Calculated density and volume per atom for crystals of space group Pnma

The table below lists density and volume per atom for 16 crystals of space group Pnma, all calculated with SevenNet-l3i5 in SevenNet.

```
crystal  density (g/cm³)  volume per atom (Å³)
Sr2Si                3.3                  33.8
CeSi                 6.0                  23.2
ZrS2                 4.7                  18.2
GeF2                 3.8                  16.0
RuAs                 9.4                  15.5
GaIr                14.1                  15.4
Pt2Si               15.3                  15.1
SrH2                 3.3                  14.9
TiSO5                2.7                  14.1
SrMgO2               4.4                  13.7
NiGe                 8.0                  13.6
FeAs                 8.1                  13.5
ScBiO3               7.5                  13.4
AlCo                 5.9                  12.2
FeP                  6.4                  11.3
Ni2Si                7.3                  11.0
```

For Ni2Si the volume per atom is 11.0 Å³, the smallest in the set, whereas Sr2Si reaches 33.8 Å³, the largest. No clear trend links volume per atom to density in this set.

For reference, density equals mean atomic mass over volume per atom, and with u and Å³ a factor of 1.6605 converts the result to g/cm³. Pt2Si and SrH2 have nearly the same volume per atom (15.1 Å³ and 14.9 Å³), yet their density differs clearly, 15.3 g/cm³ against 3.3 g/cm³. If you take the 4 crystals that contain silicon, their volume per atom averages 20.8 Å³, while the rest come to 14.3 Å³.